Here are 9 crystals of space group Amm2 that contain oxygen, each with its minimum direct gap, formation energy and mean nearest-neighbour distance. None of these numbers is measured. They come from r2SCAN calculations that I ran in VASP 6.6.1.

| crystal | minimum direct gap (eV) | formation energy (eV/atom) | mean nearest-neighbour distance (Å) |
|---|---|---|---|
| KYHf2O6 | 5.006 | −3.568 | 2.1313 |
| KYZr2O6 | 4.634 | −3.462 | 2.1447 |
| Hf3SnO8 | 3.762 | −3.336 | 2.0341 |
| ZnSiO3 | 3.493 | −2.407 | 1.6988 |
| NaLiTa2O6 | 3.414 | −2.883 | 1.9712 |
| KYTi2O6 | 3.119 | −3.332 | 2.0179 |
| HfTiGe2O6 | 2.733 | −2.489 | 1.8979 |
| CaZn3O4 | 1.649 | −1.933 | 1.9974 |
| ZnSnO3 | 0.898 | −1.483 | 1.9682 |

Crystals with a higher formation energy mostly turn out to have a smaller minimum direct gap. The tendency does not hold for ZnSiO3 compared with KYTi2O6. Although the formation energy of ZnSiO3 is higher (−2.407 eV/atom against −3.332 eV/atom), its minimum direct gap, 3.493 eV, is larger than the 3.119 eV of KYTi2O6.

The minimum direct gap increases step by step as one element moves down its group: KYTi2O6 3.119 eV, KYZr2O6 4.634 eV, KYHf2O6 5.006 eV. Of all the crystals in the table, KYHf2O6 has the largest minimum direct gap, 5.006 eV. The smallest minimum direct gap, 0.898 eV, belongs to ZnSnO3. Averaging the minimum direct gap gives 2.013 eV for the 3 crystals that contain zinc and 3.778 eV for all the others.